Calculated volume per atom, elastic constant C12 and elastic constant C33 of crystals that contain phosphorus

The 8 crystals that contain phosphorus below are listed with their volume per atom, elastic constant C12 and elastic constant C33, computed by PBEsol in VASP 6.6.1.

\begin{tabular}{lrrr}
\hline
crystal & volume per atom (Å³) & C12 (GPa) & C33 (GPa) \\
\hline
Ta4NbP5 (P-6m2) & 15.51 & 125 & 436 \\
GaP (R-3m) & 20.16 & 44 & 189 \\
CaCuP (P-62m) & 16.84 & 56 & 169 \\
Sr2Ti2P2OF2 (I4/mmm) & 16.61 & 83 & 103 \\
AlIn3P4 (P-4m2) & 24.04 & 33 & 100 \\
Mg3SbP (P3m1) & 22.47 & 55 & 87 \\
BaCd2AsP (P4mm) & 29.14 & 16 & 68 \\
RbAu3PBr (P3m1) & 28.22 & 18 & 13 \\
\hline
\end{tabular}

A larger volume per atom mostly goes with a lower elastic constant C12 in these crystals. An exception is Mg3SbP: its volume per atom is larger than that of GaP (22.47 Å³ against 20.16 Å³), yet its elastic constant C12 is higher (55 GPa against 44 GPa).